Bulk modulus, minimum optical phonon frequency and volume per atom of crystals of space group Pm

For 8 crystals of space group Pm, the bulk modulus, minimum optical phonon frequency and volume per atom were calculated with PET-OMAD-S using UPET 0.3.1, and the results are given below.

| crystal | bulk modulus (GPa) | min. optical phonon at Γ (cm⁻¹) | volume per atom (Å³) |
|---|---|---|---|
| RbLaAl2As2 | 25.55 | 53.25 | 31.819 |
| Hg2Pb6Se5S3 | 33.13 | 14.19 | 27.060 |
| Cd3HgTe2Se2 | 44.87 | 13.76 | 31.244 |
| Al2Ga2SbN3 | 73.87 | 78.46 | 15.352 |
| Zr3Si2GeN8 | 103.88 | 54.74 | 13.495 |
| Cu2AgSn | 105.21 | 64.96 | 15.340 |
| AlGaIn6N8 | 141.21 | 62.63 | 14.359 |
| ZrTiV2Si4 | 156.43 | 160.07 | 14.400 |

Of all entries, the bulk modulus of ZrTiV2Si4 was highest (156.43 GPa), and that of RbLaAl2As2 was lowest (25.55 GPa). A larger volume per atom generally went together with a lower bulk modulus. Against this tendency, the bulk modulus of ZrTiV2Si4 (156.43 GPa) was higher than that of Zr3Si2GeN8 (103.88 GPa), even though its volume per atom was larger (14.400 Å³ against 13.495 Å³).